# Results for crystals of space group Im-3m: lattice parameter a, degree of spin polarisation near the Fermi level and density

The table below lists lattice parameter a, degree of spin polarisation near the Fermi level and density for 7 crystals of space group Im-3m. All values were calculated at the PBE level with the unnamed code. The calculated densities are expected to be slightly low, since PBE usually gives slightly larger volumes than measured.

\begin{tabular}{lrrr}
\hline
crystal & a (Å) & degree of spin polarisation (\%) & density (g/cm³) \\
\hline
Au7Mo & 6.618 & 27.2 & 16.9 \\
FeAu7 & 6.538 & 54.3 & 17.0 \\
Hf4Co3Ni & 6.341 & 1.2 & 12.4 \\
Co3NiPt4 & 6.027 & 83.9 & 15.4 \\
Ti4Co3Ni & 5.979 & 14.4 & 6.6 \\
Al4Co3Ni & 5.731 & 33.4 & 6.1 \\
Fe4Co3Ni & 5.691 & 70.7 & 8.3 \\
\hline
\end{tabular}

The lattice parameter a and the density broadly rise together: a larger lattice parameter a usually comes with a higher density. A counterexample is Au7Mo against FeAu7: its lattice parameter a is larger (6.618 Å against 6.538 Å), but its density of 16.9 g/cm³ is lower than the 17.0 g/cm³ of FeAu7. At the upper end of the density range is FeAu7 with 17.0 g/cm³. At the lower end is Al4Co3Ni with 6.1 g/cm³.